### Table of computed density, mean nearest-neighbour distance and band gap for crystals that contain rubidium

Below we give the density, mean nearest-neighbour distance and band gap for 14 crystals that contain rubidium, as calculated with LAK in VASP. We obtain the mean atomic mass from the chemical formula, not from the calculations.

| crystal | structure | density (g/cm³) | mean nearest-neighbour distance (Å) | band gap (eV) | mean atomic mass (u) |
|---|---|---|---|---|---|
| RbMgF3 | cubic perovskite | 4.2 | 2.1937 | 8.4 | 33 |
| RbF | rock salt | 3.9 | 2.8056 | 6.2 | 52 |
| Rb2ClF | P4/mmm | 3.1 | 3.1076 | 5.3 | 56 |
| RbBr | CsCl type | 3.9 | 3.5659 | 5.0 | 83 |
| RbKBr2 | P4/mmm | 3.1 | 3.3674 | 4.9 | 71 |
| RbLaO2 | R-3m | 5.3 | 2.6179 | 3.9 | 64 |
| RbK2SbCl6 | Fm-3m | 2.3 | 2.9640 | 3.6 | 50 |
| RbLaSe2 | R-3m | 4.5 | 3.1825 | 2.8 | 96 |
| Rb2NiF6 | Fm-3m | 3.9 | 2.0592 | 2.7 | 38 |
| RbS3Br | R3m | 2.6 | 2.5422 | 2.0 | 52 |
| Rb2PdCl4 | P4/mmm | 3.1 | 2.6400 | 1.8 | 60 |
| RbLiSO | P3m1 | 2.6 | 2.1170 | 1.0 | 35 |
| Rb2PtI6 | Fm-3m | 5.0 | 3.0191 | 0.7 | 125 |
| Rb2CrF6 | Fm-3m | 3.8 | 2.0956 | 0.0 | 37 |

The table spans mean nearest-neighbour distance values between 2.0592 Å, for Rb2NiF6, and 3.5659 Å, for RbBr. A larger mean nearest-neighbour distance mostly goes with a higher mean atomic mass in this set. Compared with Rb2NiF6, RbMgF3 has a larger mean nearest-neighbour distance (2.1937 Å against 2.0592 Å), yet a lower mean atomic mass (33 u against 38 u), contrary to the trend. RbK2SbCl6 and Rb2PtI6 show that a similar mean nearest-neighbour distance (2.9640 Å, 3.0191 Å) does not imply a similar mean atomic mass (50 u, 125 u).